Minimum direct gap, density and mean nearest-neighbour distance for a set of crystals that contain rhenium

The values of minimum direct gap, density and mean nearest-neighbour distance in this table are calculated, not measured. They come from PBEsol runs in Quantum ESPRESSO for 11 crystals that contain rhenium.

| crystal | minimum direct gap (eV) | density (g/cm³) | mean nearest-neighbour distance (Å) |
|---|---|---|---|
| Li2IrReO6 (R3) | 0.532 | 8.278 | 1.9126 |
| CuAuRe2O8 (I-4) | 0.677 | 8.194 | 1.8325 |
| LiAuRe2O8 (I-4) | 1.138 | 7.465 | 1.8471 |
| CsReN2F2 (C2/c) | 1.153 | 5.725 | 2.0055 |
| NaAuRe2O8 (I-4) | 1.208 | 7.291 | 1.8645 |
| Ca2LiReO6 (Fm-3m) | 1.779 | 5.534 | 2.0361 |
| Sr2LiReO6 (Fm-3m) | 1.884 | 6.505 | 2.0627 |
| Ba2LiReO6 (Fm-3m) | 2.005 | 7.101 | 2.1068 |
| NaReO4 (I4_1/a) | 3.661 | 5.427 | 1.8681 |
| RbReO4 (I4_1/a) | 4.265 | 4.980 | 1.9328 |
| CsReO4 (I4_1/amd) | 4.337 | 5.010 | 1.9590 |

In this table, the density tends to be lower where the minimum direct gap is larger. Ba2LiReO6 has a larger minimum direct gap than CsReN2F2, at 2.005 eV against 1.153 eV. Yet its density is higher, at 7.101 g/cm³ against 5.725 g/cm³. The minimum direct gap ranges from 0.532 eV for Li2IrReO6 to 4.337 eV for CsReO4.